Computed maximum shift of a host atom and density of states near the Fermi level for point defects in crystals that contain tin

Below are the calculated maximum shift of a host atom and density of states near the Fermi level of 13 point defects in crystals that contain tin. All values come from PBE+D3(BJ) calculations in the unnamed plane-wave code.

| crystal | crystal structure | defect | max. shift of a host atom (Å) | DOS within 0.4 eV of the Fermi level (states/eV per atom) |
|---|---|---|---|---|
| Hf3Sn3Te4Se2S6 | P3 | S-on-Se antisite (next to 3 Hf), cell of 36 atoms | 0.03 | 0.186 |
| SnO | P4/nmm | Sn vacancy, +1.2% biaxial strain in the (001) plane, cell of 31 atoms | 0.20 | 0.133 |
| NbVSnS6 | Cm | S vacancy (next to 2 Sn and 1 V), cell of 26 atoms | 0.28 | 0.454 |
| HfNb2SnS8 | P3m1 | Nb interstitial, cell of 49 atoms | 2.87 | 0.359 |
| Pt3SnSe7S | Pm | Pt vacancy (next to 2 S and 4 Se), cell of 23 atoms | 0.53 | 0.333 |
| VSnSe4 | P2/m | Cu interstitial, cell of 25 atoms | 0.46 | 0.482 |
| ZrTi2SnTe8 | P2/m | Te-on-Ti antisite, cell of 24 atoms | 0.24 | 0.510 |
| Sn2TeSeS2 | P3m1 | Sn vacancy (site 4 of 4), cell of 35 atoms | 1.16 | 0.200 |
| Nb3SnS8 | Imm2 | S vacancy (site 3 of 4), cell of 23 atoms | 0.47 | 0.416 |
| NbSnS4 | P2/m | Sn interstitial, cell of 25 atoms | 0.58 | 0.340 |
| NbSn2Se2S4 | P3m1 | Sn interstitial, cell of 37 atoms | 0.38 | 0.364 |
| ZrSnSe4 | C2/m | Zr vacancy, cell of 35 atoms | 0.50 | 0.451 |
| CuSn3O4 | Pmm2 | Sn vacancy (site 2 of 2), cell of 31 atoms | 0.21 | 0.229 |

The maximum shift of a host atom ranges from 0.03 Å for the S-on-Se antisite in Hf3Sn3Te4Se2S6 to 2.87 Å for the Nb interstitial in HfNb2SnS8. In this table, the maximum shift of a host atom and the density of states near the Fermi level show no clear relation.